We calculated surface energy, band gap and ionisation energy for 6 films with (0001) faces. The method was PBEsol. The program was VASP. The results are listed below.

```
crystal      crystal structure    film  surface energy (J/m²)  band gap (eV)  ionisation energy (eV)
Li3Bi(0001)           P6_3/mmc   4.2 Å                  0.400           0.90                    2.97
La2O3(0001)              P-3m1   6.0 Å                  0.770           3.93                    5.63
SiO2(0001)              P3_221  12.7 Å                  2.407           3.76                    8.38
Na3Sb(0001)           P6_3/mmc   9.5 Å                  0.282           0.60                    2.86
In2S3(0001)               R-3c   8.8 Å                  0.097           1.75                    6.83
Y2O3(0001)               P-3m1  11.8 Å                  0.865           4.18                    6.40
```

- The band gap ranges from 0.60 eV for Na3Sb(0001) to 4.18 eV for Y2O3(0001).
- Crystals with a larger band gap mostly have a higher surface energy as well.
- Compare La2O3(0001) with SiO2(0001). The band gap of La2O3(0001), 3.93 eV, is larger than the 3.76 eV of SiO2(0001). The surface energy of La2O3(0001), 0.770 J/m², is lower than the 2.407 J/m² of SiO2(0001). This goes against the tendency.
- The mean band gap is 3.96 eV for the 3 crystals that contain oxygen. For the remaining crystals it is 1.08 eV.